Band gaps of crystals of space group P-4m2

Calculations with HSE06 in VASP gave the band gaps of 13 crystals of space group P-4m2 shown in the table. Input structures: relaxed with PBE. Unlike the other columns, mean atomic mass does not come from the calculations but from the formula.

```
crystal     band gap (eV)  mean atomic mass (u)
SiPbC2               1.68                  64.8
TiGeO4               3.52                  30.7
ZrGeO4               2.38                  38.0
KLiPbN2              0.81                  56.3
Zn2SeS               2.65                  60.4
HfGeO4               2.45                  52.5
Zr2HfTiSe8           0.92                  86.7
B4Sb3As              1.29                  60.4
AlGa2InSb4           0.63                  96.0
ScZnInC2             1.21                  49.8
In2SbP               0.20                  95.6
GaAlP2               2.34                  39.7
GaBAs2               1.11                  57.6
```

Band gap ranges from 0.20 eV for In2SbP to 3.52 eV for TiGeO4. Crystals with a larger band gap tend to have a lower mean atomic mass.

Zn2SeS departs from the tendency relative to ScZnInC2: band gap 2.65 eV against 1.21 eV, mean atomic mass 60.4 u against 49.8 u. Its mean atomic mass is thus higher although its band gap is larger. The tendency also fails for SiPbC2 relative to KLiPbN2. With band gap values of 1.68 eV and 0.81 eV, SiPbC2 has the larger band gap, whereas its mean atomic mass of 64.8 u is higher than the value of 56.3 u for KLiPbN2. Band gap neither rises nor falls consistently down the group in the series TiGeO4 3.52 eV, ZrGeO4 2.38 eV, HfGeO4 2.45 eV. For the 3 entries that contain germanium, the mean band gap is 2.78 eV. It is 1.28 eV for all other entries.